For this table we took 7 crystals of space group C2/m that contain oxygen and ran r2SCAN+D4 calculations in the unnamed code to get their density, effective electron mass, volume per atom and formation energy.

| crystal | density (g/cm³) | electron mass (mₑ) | volume per atom (Å³) | formation energy (eV/atom) |
|---|---|---|---|---|
| Al2Ga2SiO8 | 4.463 | 0.36 | 10.0 | −2.747 |
| Bi8Te3SeO8 | 9.539 | 0.16 | 19.7 | −1.016 |
| NaAl3Ag2O6 | 5.705 | 0.37 | 10.1 | −2.319 |
| Na2Al3AgO6 | 4.691 | 0.41 | 9.8 | −2.552 |
| Bi8TeSe3O8 | 9.544 | 0.18 | 18.8 | −1.065 |
| Zn2AlGa2InO8 | 6.047 | 0.27 | 10.6 | −2.180 |
| Ba2Cu2O3 | 5.108 | 0.93 | 20.9 | −1.835 |

Ba2Cu2O3 stood out with the largest volume per atom of the set, 20.9 Å³, and Na2Al3AgO6 with the smallest volume per atom, 9.8 Å³. There was a rough trend: a larger volume per atom tended to come with a higher formation energy.

One exception was Al2Ga2SiO8 against Na2Al3AgO6. Al2Ga2SiO8 had the larger volume per atom (10.0 Å³ against 9.8 Å³), yet its formation energy was lower, −2.747 eV/atom against −2.552 eV/atom. Averaged over the 4 crystals that contain aluminium, the volume per atom came to 10.1 Å³, and over the rest to 19.8 Å³.